### Computed defect formation energy and outward shift of the neighbours of point defects in crystals that contain germanium

The following defect formation energy and outward shift of the neighbours values were obtained from SevenNet calculations with SevenNet-l3i5. The set comprised 10 point defects in crystals that contain germanium.

| crystal | crystal structure | defect | defect formation energy (eV) | mean outward shift of neighbours (Å) |
|---|---|---|---|---|
| Si3Ge2C | P3m1 | C-on-Ge antisite (site 2 of 2), cell of 24 atoms | -0.114 | -0.403 |
| SiGe9 | I-4 | Ge-on-Si antisite, cell of 40 atoms | 0.023 | 0.059 |
| Zn2GeSnO6 | R3 | Sn-on-Ge antisite, cell of 40 atoms | 0.050 | 0.117 |
| Ge3Pb | P-4m2 | Ge vacancy (next to 2 Ge and 2 Pb), cell of 31 atoms | 0.524 | -0.385 |
| W2MoSi4Ge2 | Fmm2 | Ge-on-Si antisite (next to 1 Ge, 3 Mo, 4 Si and 2 W), cell of 27 atoms | 0.607 | 0.009 |
| Si4GeC | P3m1 | Si vacancy (next to 1 Ge and 3 Si), cell of 23 atoms | 0.910 | -0.348 |
| Si4Ge5Sn | Cm | Ge vacancy (site 3 of 5), cell of 29 atoms | 1.487 | -0.480 |
| Ge5Sn | Cm | Sn vacancy (site 1 of 2), cell of 35 atoms | 1.516 | -0.508 |
| Ge5C | C2/m | Ge vacancy (site 2 of 5), cell of 23 atoms | 1.544 | 0.221 |
| Si5GeN8 | I-4 | Ge-on-Si antisite (site 2 of 2), cell of 28 atoms | 2.456 | 0.088 |

Of all entries, the Ge-on-Si antisite in Si5GeN8 had the highest defect formation energy (2.456 eV) and the C-on-Ge antisite in Si3Ge2C the lowest (-0.114 eV). Across these crystals, the outward shift of the neighbours gave no useful indication of the defect formation energy. Defect energies were computed for neutral defects, with atoms exchanged against the pure elements.